### Calculated mean nearest-neighbour distance and maximum atomic spin moment for crystals that contain lanthanum

Values of mean nearest-neighbour distance and maximum atomic spin moment were calculated for 19 crystals that contain lanthanum using PBE in VASP 6.6.1 and are tabulated here. Mean atomic masses are taken from the chemical formulas, not from the calculations.

| crystal | mean atomic mass (u) | mean nearest-neighbour distance (Å) | max. spin moment of an atom (μB) |
|---|---|---|---|
| LaGd3S6 (P3m1) | 80.3 | 2.792 | 6.8 |
| La2CrO4 (I4/mmm) | 56.3 | 2.106 | 2.3 |
| CaLaFe2O6 (Fm-3m) | 38.7 | 2.070 | 2.8 |
| LaVGe3 (P6_3/mmc) | 81.5 | 2.670 | 0.0 |
| LaPrAl2Si2 (Imm2) | 65.0 | 2.715 | 2.0 |
| Sr2LaRuO6 (R-3) | 51.1 | 2.132 | 2.0 |
| LaAl2FeO6 (P4/mmm) | 34.5 | 2.002 | 3.8 |
| LaYV2O6 (P4/mmm) | 42.6 | 2.089 | 1.1 |
| LaFeSO2 (P4/mmm) | 51.8 | 2.220 | 2.8 |
| LaTiTeO2 (P4/mmm) | 69.3 | 2.389 | 0.1 |
| La3PrCl4O4 (I4mm) | 63.6 | 2.638 | 1.9 |
| LaCo5 (P6/mmm) | 72.3 | 2.530 | 1.5 |
| LaMnCrGe2 (I-4m2) | 78.2 | 2.627 | 2.6 |
| La2VNiO6 (P4/mmm) | 48.3 | 2.074 | 1.1 |
| LaYFe2O6 (R32) | 43.5 | 2.038 | 2.8 |
| La2FeCoO6 (P4/mmm) | 48.9 | 2.072 | 2.8 |
| La3FeO6 (P3m1) | 56.9 | 2.289 | 3.9 |
| LaNdCuO4 (I4mm) | 58.7 | 2.192 | 2.7 |
| LaCrGe2 (Cmcm) | 84.0 | 2.714 | 3.2 |

Sorting by maximum atomic spin moment does not produce any recognizable order in the mean atomic mass. The 3 crystals that contain vanadium have a mean maximum atomic spin moment of 0.7 μB, against 2.8 μB for the others. LaGd3S6 shows the largest maximum atomic spin moment in the table (6.8 μB). The smallest maximum atomic spin moment belongs to LaVGe3 (0.0 μB).